Ionisation energy, band gap and electron affinity of films that contain arsenic

The table below lists the ionisation energy, band gap and electron affinity of 12 films that contain arsenic, all calculated with PBE in CP2K 2026.2. Before these calculations, all structures had been relaxed with PBEsol.

| crystal | crystal structure | film | ionisation energy (eV) | band gap (eV) | electron affinity (eV) |
|---|---|---|---|---|---|
| Ga2AsN(11-20) | R3m | 7.2 Å | 4.87 | 0.53 | 4.337 |
| AlGa2AsP2(010) | Imm2 | 5.9 Å | 5.40 | 0.27 | 5.129 |
| Ga2AsP(11-20) | P3m1 | 5.9 Å | 5.44 | 0.91 | 4.529 |
| In3SbAsP(11-20) | P3m1 | 4.4 Å | 5.13 | 1.50 | 3.626 |
| In3Sb2As(11-20) | P3m1 | 6.8 Å | 4.69 | 0.25 | 4.435 |
| Al3InAs4(010) | Cm | 6.1 Å | 5.14 | 0.35 | 4.793 |
| AlGaInAs3(010) | Imm2 | 8.2 Å | 4.88 | 1.02 | 3.860 |
| Al2SbAs(11-20) | P3m1 | 6.3 Å | 5.15 | 0.54 | 4.610 |
| Al2GaAs3(11-20) | P3m1 | 6.0 Å | 5.28 | 0.25 | 5.031 |
| Ga5Sb3As2(11-20) | R3m | 8.4 Å | 4.56 | 0.74 | 3.820 |
| Al3In2AsP4(100) | Imm2 | 8.0 Å | 5.69 | 1.42 | 4.270 |
| GaAlAs2(11-20) | P3m1 | 10.0 Å | 5.29 | 1.35 | 3.946 |

Crystals with a larger electron affinity tend to have a smaller band gap, though the trend is not strict. The trend breaks for Al3In2AsP4(100) relative to Ga5Sb3As2(11-20), where a larger electron affinity (4.270 eV rather than 3.820 eV) comes with a band gap that is larger, namely 1.42 eV rather than 0.74 eV. Al3InAs4(010) and In3Sb2As(11-20) also go against the trend: Al3InAs4(010) has the larger electron affinity (4.793 eV against 4.435 eV), yet its band gap is larger, at 0.35 eV compared with 0.25 eV for In3Sb2As(11-20).